Maximum atomic spin moment and maximum gap near the Fermi level across point defects in crystals that contain zirconium, as calculated

Using PBEsol as implemented in Quantum ESPRESSO, we computed the maximum atomic spin moment and maximum gap near the Fermi level of 17 point defects in crystals that contain zirconium, and the table shows them side by side.

```
crystal	crystal structure	defect	max. spin moment of an atom (μB)	max. gap near the Fermi level (eV)
ZrGeO4	Cmmm	Ge vacancy, cell of 23 atoms	0.9	2.33
Ba2ZrHfO6	P4/mmm	V-doped, cell of 40 atoms	0.7	1.71
Zr2HfTiO8	C222	25% V	0.7	2.23
BaSrZrTiO6	P4_2/m	V-doped, cell of 40 atoms	0.7	1.46
ZrTi3O8	Cm	Ti vacancy (site 2 of 3), cell of 35 atoms	0.5	1.42
ZrTiO4	Pnc2	Ti vacancy, cell of 23 atoms	0.5	2.32
Li2ZrTeO6	R3	Zr vacancy, cell of 39 atoms	0.5	2.28
Zr2TiGeO8	Cm	12.5% N	0.5	2.16
Sr2ZrTiO6	I4/m	8.33% N	0.5	1.45
ZrTiSi2O8	Pm	12.5% N	0.5	2.45
ZrSO	P2_13	12.5% N	0.3	2.24
ZrSiO4	Imm2	12.5% Sb, −1.5% biaxial strain in the (110) plane	0.2	2.80
Li2ZrWO6	R3	Ta-doped, cell of 40 atoms	0.1	3.08
ZrHfTi2O8	Pm	In-doped, cell of 24 atoms	0.1	3.43
ZrO2	P4_2/nmc	Ga-doped, cell of 24 atoms	0.1	3.98
Zr3HfO8	P-4m2	16.7% Y	0.1	4.16
Zr3SiO8	P-43m	Ga-doped, cell of 48 atoms	0.0	4.00
```

The largest maximum gap near the Fermi level in the table belongs to Zr3HfO8 with 16.7% Y, at 4.16 eV, and the smallest maximum gap near the Fermi level to the Ti vacancy in ZrTi3O8, at 1.42 eV. Sorting the table by maximum atomic spin moment reveals a broad trend: crystals with a larger maximum atomic spin moment mostly have a smaller maximum gap near the Fermi level. One pair that goes against it is the Ge vacancy in ZrGeO4 and the Ti vacancy in ZrTi3O8. Although the Ge vacancy in ZrGeO4 has the larger maximum atomic spin moment, 0.9 μB compared with 0.5 μB, its maximum gap near the Fermi level of 2.33 eV is larger than the 1.42 eV of the Ti vacancy in ZrTi3O8. Among the 8 crystals that contain titanium, the mean maximum gap near the Fermi level is 2.12 eV, compared with 2.95 eV among the others.